### Data set: crystals of space group Cm and their mean nearest-neighbour distance, minimum direct gap and effective electron mass

The mean nearest-neighbour distance, minimum direct gap and effective electron mass of 8 crystals of space group Cm are given below. These values come from calculations with r2SCAN in the unnamed code.

```
crystal,mean nearest-neighbour distance (Å),minimum direct gap (eV),electron mass (mₑ)
MgSn3O4,2.0427,1.4,0.638
ScAl3Ga2N6,1.9169,3.6,0.290
Zn3Cd2Te3Se2,2.5607,1.2,0.104
La5ScO9,2.2660,4.2,2.097
ScGaO3,1.9404,3.5,0.474
Al2Cd3SnO8,1.9764,1.5,0.269
MgHgS2,2.4766,1.5,0.198
Zn2PbTe2Se,2.6374,1.2,0.441
```

Of the crystals in the table, 3 contain scandium. Their average minimum direct gap is 3.8 eV. For the remaining crystals the average is 1.4 eV. There is a general trend between the mean nearest-neighbour distance and the minimum direct gap. It is not strict, but a larger mean nearest-neighbour distance mostly means a smaller minimum direct gap. An example against the trend is La5ScO9 compared with ScGaO3. With 2.2660 Å against 1.9404 Å, La5ScO9 has the larger mean nearest-neighbour distance. Its minimum direct gap, however, is larger: 4.2 eV against 3.5 eV.